Calculated formation energy, minimum optical phonon frequency, volume per atom and maximum zone-centre phonon frequency without LO shift of crystals that contain hafnium

For 13 crystals that contain hafnium, the table gives the formation energy, minimum optical phonon frequency, volume per atom and maximum zone-centre phonon frequency without LO shift as we calculate them with MACE-MPA-0, using MACE.

```
crystal,formation energy (eV/atom),min. optical phonon at Γ (cm⁻¹),volume per atom (Å³),"max. phonon at Γ, no LO shift (cm⁻¹)"
HfTi2C3 (I4/mmm),-0.88,172,11.1,663
ZrHfTi2N4 (Pmm2),-1.69,125,10.7,599
Hf2CN4 (P-3m1),-1.18,106,12.2,2123
HfGeO4 (P-42_1m),-2.67,105,11.1,780
Ca2HfRuO6 (C2/m),-2.73,99,12.5,745
Hf2Nb3C2N3 (Imm2),-1.11,52,11.4,567
HfCuPbO4 (I4mm),-1.99,47,13.8,649
HfV (WC type),0.34,-31,18.0,96
HfRuPb2O6 (I4/m),-1.92,-44,13.5,721
HfNbSiGeO8 (Cm),-2.61,-204,11.9,721
La2HfPbO6 (P4/mmm),-2.55,-244,15.6,735
Sr2HfTiO6 (P4/m),-3.40,-249,13.1,771
LiHf2AlO6 (Pmm2),-3.06,-261,12.9,824
```

Of all entries, HfV shows the largest volume per atom (18.0 Å³) and ZrHfTi2N4 the smallest volume per atom (10.7 Å³). The minimum optical phonon frequency tends to fall as the volume per atom rises: where the volume per atom is larger, the minimum optical phonon frequency is mostly lower. HfV and LiHf2AlO6 go against this tendency. The volume per atom of HfV is larger (18.0 Å³ against 12.9 Å³), yet its minimum optical phonon frequency is higher (-31 cm⁻¹ against -261 cm⁻¹). Averaged over the 3 crystals that contain nitrogen, the volume per atom is 11.4 Å³, against 13.3 Å³ for the remaining crystals. In the phonon table, a negative frequency marks an imaginary mode. Such a mode shows that the structure is not stable in this form.